Collected here are the band gap and Poisson's ratio of 7 crystals of three elements. None of the values is taken from experiment, since each was obtained in an RPBE+D3 calculation with VASP.

```json
[
  {"crystal": "BaSnO3", "structure": "cubic perovskite", "band gap (eV)": 0.264, "Poisson's ratio": 0.22},
  {"crystal": "Al2SbAs", "structure": "P-4m2", "band gap (eV)": 0.787, "Poisson's ratio": 0.26},
  {"crystal": "SrSnO3", "structure": "cubic perovskite", "band gap (eV)": 0.868, "Poisson's ratio": 0.24},
  {"crystal": "BiIO", "structure": "P4/nmm", "band gap (eV)": 1.510, "Poisson's ratio": 0.24},
  {"crystal": "BiBrO", "structure": "P4/nmm", "band gap (eV)": 2.200, "Poisson's ratio": 0.26},
  {"crystal": "BiClO", "structure": "P4/nmm", "band gap (eV)": 2.642, "Poisson's ratio": 0.28},
  {"crystal": "InB3N4", "structure": "P-43m", "band gap (eV)": 3.437, "Poisson's ratio": 0.27}
]
```

The band gap and the Poisson's ratio broadly rise together: crystals whose band gap is larger usually also have a higher Poisson's ratio. One pair that departs from this trend is BiIO and Al2SbAs. Although the band gap of BiIO is larger (1.510 eV compared with 0.787 eV), its Poisson's ratio of 0.24 is lower than the 0.26 found for Al2SbAs.